# Crystals that contain potassium: density, volume per atom and minimum direct gap

Below are density, volume per atom and minimum direct gap for 9 crystals that contain potassium. These are calculated values, obtained with r2SCAN+D4 in VASP. Mean atomic mass comes from the chemical formula, not from the calculations.

| crystal | density (g/cm³) | mean atomic mass (u) | volume per atom (Å³) | minimum direct gap (eV) |
|---|---|---|---|---|
| CsKSe (half-Heusler) | 3.13 | 83.7 | 44.36 | 2.6 |
| KBr (P6_3/mmc) | 2.23 | 59.5 | 44.30 | 4.8 |
| CsKS (half-Heusler) | 2.83 | 68.0 | 39.93 | 2.9 |
| K2Se (antifluorite) | 2.32 | 52.4 | 37.45 | 2.7 |
| KBr (rock salt) | 2.78 | 59.5 | 35.60 | 5.1 |
| KBr (CsCl type) | 3.20 | 59.5 | 30.92 | 5.1 |
| KH (rock salt) | 1.50 | 20.1 | 22.26 | 3.9 |
| KCdF3 (cubic perovskite) | 4.09 | 41.7 | 16.93 | 5.6 |
| CsKH2F4 (I422) | 3.24 | 31.3 | 16.02 | 7.3 |

Crystals with a higher mean atomic mass mostly have a larger volume per atom as well. An exception: KBr (CsCl type) has a higher mean atomic mass than K2Se (59.5 u against 52.4 u), yet its volume per atom of 30.92 Å³ is smaller than the 37.45 Å³ of K2Se.